The table lists the defect formation energy and outward shift of the neighbours of 7 sulfur vacancies. All values were calculated with PBE in VASP 6.6.1.

| crystal | crystal structure | defect | defect formation energy (eV) | mean outward shift of neighbours (Å) |
|---|---|---|---|---|
| Hg6TeSe2S3 | P3m1 | S vacancy (site 3 of 3), cell of 35 atoms | 1.1 | 0.041 |
| In5CuSe4S4 | Cmm2 | S vacancy (next to 1 Cu and 2 In), cell of 27 atoms | 1.7 | -0.007 |
| MgZn2CdS4 | P3m1 | S vacancy (next to 1 Cd and 3 Zn), cell of 31 atoms | 3.1 | -0.097 |
| Al4InCuS8 | R3m | S vacancy (next to 3 Al and 1 In), cell of 27 atoms | 2.8 | -0.117 |
| KInP2S7 | C2 | S vacancy (site 4 of 4), cell of 32 atoms | 0.6 | -0.310 |
| ZnHgSeS | R3m | S vacancy, cell of 27 atoms | 1.3 | -0.322 |
| MgCd3S4 | Amm2 | S vacancy (next to 4 Cd), cell of 31 atoms | 2.5 | -0.390 |

The outward shift of the neighbours and the defect formation energy show no clear relation in this table. Of all crystals in the table, the S vacancy in Hg6TeSe2S3 has the largest outward shift of the neighbours, at 0.041 Å. The smallest outward shift of the neighbours belongs to the S vacancy in MgCd3S4, at -0.390 Å.

We treat only neutral defects. The energies assume atoms come from or go to the pure elements.